Density, volume per atom and formation energy in crystals that contain tellurium

Calculations with rVV10 in the unnamed code gave the density, volume per atom and formation energy of 15 crystals that contain tellurium. The table shows the results. The formula alone gives the mean atomic mass. No calculation is needed for it.

```
crystal	structure	density (g/cm³)	volume per atom (Å³)	formation energy (eV/atom)	mean atomic mass (u)
Bi3SbTe5Se	Cm	7.0	34.704	-0.215	146.57
InGeBi3Te7	P3m1	6.9	34.072	-0.202	142.30
Ga2Sn2Te5	P-3m1	6.1	30.894	-0.204	112.76
Zr3WTe8	P-6m2	6.7	30.424	-0.504	123.19
ZnSnTeSe	R3m	5.5	29.647	-0.330	97.67
Ga3InGeTe7	P3m1	6.1	29.189	-0.151	107.48
Sn3TeSe8	R-3m	5.6	27.811	-0.210	92.96
Hf3Te2Se2S2	C2	6.8	27.411	-1.230	112.53
Ge3SnTeSe3	Pm	5.3	27.266	-0.258	87.64
HfPtTe2Se2	P3m1	8.1	26.830	-0.657	131.12
Ge2TeS	P2_1/m	4.9	26.034	-0.227	76.23
W3Te4S2	P1	8.5	24.378	-0.262	125.12
V2Sn2TeSeS6	P3m1	4.5	22.794	-0.567	61.52
Cu2Ge2TeSe2S	Pm	5.8	21.067	-0.129	73.74
PdPtTe4O10	P-1	6.6	15.256	-0.905	60.74
```

There is a trend between the mean atomic mass and the density. Crystals with a higher mean atomic mass mostly show a higher density. ZnSnTeSe and PdPtTe4O10 break the pattern. The mean atomic mass is 97.67 u for ZnSnTeSe and 60.74 u for PdPtTe4O10. The density is 5.5 g/cm³ for ZnSnTeSe and 6.6 g/cm³ for PdPtTe4O10, so that of ZnSnTeSe is lower. The atoms of ZnSnTeSe are heavier than those of PdPtTe4O10. They also take up more room, 29.647 Å³ per atom against 15.256 Å³. This is why ZnSnTeSe is still the less dense crystal. W3Te4S2 has the highest density in the table, 8.5 g/cm³. V2Sn2TeSeS6 has the lowest, 4.5 g/cm³.